Table of band gap and effective electron mass for crystals of space group R-3m

This table holds band gap and effective electron mass for 8 crystals of space group R-3m. The values come from r2SCAN calculations in GPAW. No calculation enters the mean atomic mass, which follows from the formula.

```
crystal     mean atomic mass (u)  band gap (eV)  electron mass (mₑ)
CaSnN2                     46.70          0.588               0.276
InAg7O4                    77.83          0.598               0.300
InCuO2                     52.59          0.653               0.500
K4ZnAs2                    53.09          1.155               0.265
CsPt2Se3                  126.66          1.240               0.408
NaTaN2                     57.99          1.653               0.631
YCuO2                      46.11          2.925               0.671
Cs2LiInCl6                 60.03          3.968               0.826
```

The effective electron mass tends to be larger where the band gap is larger. K4ZnAs2 runs against this: its band gap is larger than that of InAg7O4 (1.155 eV against 0.598 eV), but its effective electron mass is smaller (0.265 mₑ against 0.300 mₑ). The largest band gap belongs to Cs2LiInCl6, the smallest to CaSnN2.